# Formation energy and volume per atom of crystals that contain fluorine

The following table gives the formation energy and volume per atom of 9 crystals that contain fluorine, as calculated with PBEsol in Quantum ESPRESSO.

| crystal | structure | formation energy (eV/atom) | volume per atom (Å³) |
|---|---|---|---|
| LiCrF3 | P2_13 | -2.41 | 11.052 |
| Na2LiF6 | P321 | -1.58 | 11.622 |
| NaVMnF6 | P4_2nm | -2.65 | 12.713 |
| Na2LiF4 | spinel | -2.25 | 13.051 |
| LaOF | P4/nmm | -3.81 | 15.588 |
| La4N3F3 | P2/m | -2.53 | 17.025 |
| CuPbPF | P4/mmm | -0.54 | 18.445 |
| Ba2ClF3 | Pn-3m | -3.40 | 23.316 |
| Cs4PF | Pmn2_1 | -1.00 | 43.685 |

The volume per atom did not follow the formation energy in any recognizable way among these crystals. The highest formation energy in the table was found for CuPbPF (-0.54 eV/atom), the lowest for LaOF (-3.81 eV/atom).